### Table of bulk modulus, transverse speed of sound, longitudinal speed of sound and mean nearest-neighbour distance for crystals of four elements

The table lists the bulk modulus, transverse speed of sound, longitudinal speed of sound and mean nearest-neighbour distance of 8 crystals of four elements, calculated with PET-OMAD-S in UPET.

```
crystal              bulk modulus (GPa)  transverse speed of sound (km/s)  longitudinal speed of sound (km/s)  mean nearest-neighbour distance (Å)
TiNbCN (I-4m2)                   267.44                               5.0                               8.516                               2.1315
YAlInN3 (C2/m)                   171.26                               4.0                               6.967                               2.1450
Zn2Si2As3P (C2)                   76.25                               3.2                               5.541                               2.3250
Al3GaIn8P12 (P1)                  70.12                               2.8                               5.198                               2.4390
HfAlIrRu (F-43m)                 217.57                               2.9                               5.184                               2.6937
Al2Ga2Se3S3 (Cm)                  59.86                               2.6                               4.805                               2.3624
Mg4Ag4BiSb3 (P-43m)               60.00                               1.5                               3.479                               2.8045
SiGeSnPb5 (P222)                  36.64                               1.3                               2.686                               2.7799
```

The bulk modulus ranges from 36.64 GPa for SiGeSnPb5 to 267.44 GPa for TiNbCN. Crystals with a higher transverse speed of sound mostly have a higher bulk modulus as well. An exception: YAlInN3, with a higher transverse speed of sound than HfAlIrRu (4.0 km/s against 2.9 km/s), has a bulk modulus of 171.26 GPa, which is lower than the 217.57 GPa of HfAlIrRu.